Table of formation energy and Young's modulus for crystals that contain gallium

The table covers 9 crystals that contain gallium. Their formation energy and Young's modulus were not measured but calculated, using SevenNet-l3i5 as implemented in SevenNet 0.13.0.

| crystal | formation energy (eV/atom) | Young's modulus (GPa) |
|---|---|---|
| Mn3GaCo3Pb (P4mm) | 0.1717 | 158 |
| Ga2In3As5 (C2) | -0.2787 | 65 |
| GaInSe2 (P2/m) | -0.4052 | 52 |
| Sc2AlGaIn2N6 (Cm) | -0.8242 | 138 |
| Y3GaInN5 (R3m) | -0.9655 | 180 |
| Mg2GaAgS4 (Pmn2_1) | -0.9682 | 50 |
| YGa3Cu4O8 (C2/m) | -1.5310 | 123 |
| AlGaCu2O4 (P-31m) | -1.7026 | 166 |
| Zn6Al3GaO12 (Cm) | -1.9479 | 134 |

The formation energy and the Young's modulus showed no clear relation in this table.